Using LDA as implemented in VASP, we computed the densities of states near the Fermi level of 7 crystals of space group P2/m that contain tellurium. The table below summarizes these values. Before these calculations, the structures had been relaxed with PBE+D3(BJ). The mean atomic mass listed here is fixed by the formula and is therefore not an outcome of the calculations.

<table>
<tr><th>crystal</th><th>DOS within 0.2 eV of the Fermi level (states/eV per atom)</th><th>mean atomic mass (u)</th></tr>
<tr><td>HfPtTe4</td><td>0.4</td><td>147.33</td></tr>
<tr><td>VBiTe4</td><td>0.6</td><td>128.39</td></tr>
<tr><td>VPtTe4</td><td>0.7</td><td>126.07</td></tr>
<tr><td>ZrSnTe4</td><td>0.5</td><td>120.06</td></tr>
<tr><td>ZrTiTe4</td><td>0.4</td><td>108.25</td></tr>
<tr><td>HfTiTe2Se2</td><td>0.3</td><td>106.58</td></tr>
<tr><td>ZrTiTe2Se2</td><td>0.3</td><td>92.04</td></tr>
</table>

In general, the density of states near the Fermi level is higher where the mean atomic mass is higher, although the trend is not strict. An exception is HfPtTe4: its mean atomic mass is higher than that of VPtTe4 (147.33 u against 126.07 u), yet its density of states near the Fermi level is lower (0.4 states/eV per atom against 0.7 states/eV per atom).